# Crystals of space group P4/nmm and their effective electron mass and minimum direct gap

The following table contains calculated effective electron mass and minimum direct gap for 6 crystals of space group P4/nmm. All calculations used r2SCAN and were run in GPAW 26.7.0. The atomic positions and cell parameters used were those obtained from a previous PBEsol relaxation.

| crystal | electron mass (mₑ) | minimum direct gap (eV) |
|---|---|---|
| RbAgO | 0.7 | 1.00 |
| RbLiO | 0.5 | 1.51 |
| RbNaO | 0.4 | 1.44 |
| RbLiS | 0.3 | 3.64 |
| BaAgTeF | 0.3 | 2.18 |
| RbLiSe | 0.3 | 3.15 |

Crystals with a larger effective electron mass generally have a smaller minimum direct gap, although the trend is not without exceptions. A comparison of RbLiO and RbNaO runs against this tendency. RbLiO has the larger effective electron mass of the two (0.5 mₑ against 0.4 mₑ), while its minimum direct gap (1.51 eV) is larger than that of RbNaO (1.44 eV).

Of the crystals listed, 3 contain oxygen. Their minimum direct gap averages 1.32 eV, whereas the remaining crystals average 2.99 eV. The values RbLiO 1.51 eV, RbLiS 3.64 eV, RbLiSe 3.15 eV show that the minimum direct gap changes non-monotonically as the varying element descends its group.